Computed values of minimum optical phonon frequency and maximum zone-centre phonon frequency without LO shift: crystals of space group P4/mmm

This table contains calculated minimum optical phonon frequency and maximum zone-centre phonon frequency without LO shift for 13 crystals of space group P4/mmm. Method: PET-MAD-S 1.6. Program: UPET.

```
crystal    min. optical phonon at Γ (cm⁻¹)  max. phonon at Γ, no LO shift (cm⁻¹)
AlH2F                               246.13                               1876.24
GaH2F                               131.14                               1716.67
Ba2TaInO6                          -130.17                                754.05
Ba2ZrTiO6                          -286.50                                688.44
RbNaMg2F6                           -50.59                                551.81
MoTeS6                             -198.26                                405.34
Rb2CuBiF6                           -40.10                                380.16
SrCdF4                              114.08                                380.09
K2CuBiF6                            -76.27                                366.59
Al2PtRu                             139.09                                338.13
BaHfZn2                              64.89                                151.71
InAg2Au                              69.34                                143.22
NaSnIBr2                            -90.57                                 77.14
```

The minimum optical phonon frequency is highest for AlH2F (246.13 cm⁻¹) and lowest for Ba2ZrTiO6 (-286.50 cm⁻¹). The data give no consistent trend of maximum zone-centre phonon frequency without LO shift with minimum optical phonon frequency.

Negative entries in the phonon table denote imaginary frequencies. Their presence indicates that the structure is not stable in this form. Not all of the crystals listed are necessarily obtainable, and calculations of this kind cannot decide this. Some exist only on paper.